Calculations with PET-OMAD-S in UPET 0.3.1 provided the density, elastic constant C33 and Young's modulus of 14 crystals of space group R3m, which are presented in the following table.

```
crystal      density (g/cm³)  C33 (GPa)  Young's modulus (GPa)
AlInB2N4                 4.9     600.71                    174
ZnGa4As4S                5.1     130.34                     92
GaIn3As2P2               5.1     113.34                     75
ZnSiSb2                  5.1      87.78                     51
Mg2Sn2As3                5.3      67.95                     48
AlIn4Sb2As3              5.4      92.29                     60
B4Sb2AsP                 5.4     262.07                    203
Li4Ga2CdPd               5.4     118.18                     70
Ga6InSb7                 5.6      91.30                     62
Ga2In3Sb4As              5.6      87.87                     57
Mg3Hg4Se5S2              5.9      78.81                     36
AlCuAg                   7.6     193.94                    116
TaNb2WB4                10.5     399.29                    377
In3Au2Bi                10.6      79.83                     32
```

The data suggest a general tendency: where the elastic constant C33 is higher, the Young's modulus is usually higher too. One departure from the trend concerns In3Au2Bi and Mg2Sn2As3. With 79.83 GPa against 67.95 GPa, In3Au2Bi has the higher elastic constant C33, but its Young's modulus (32 GPa) is lower than that of Mg2Sn2As3 (48 GPa).

Taking separately the 3 crystals that contain boron, one finds a mean elastic constant C33 of 420.69 GPa for them and of 103.78 GPa for the rest. AlInB2N4 shows the highest elastic constant C33 in the set, 600.71 GPa, while the lowest elastic constant C33, 67.95 GPa, is found for Mg2Sn2As3.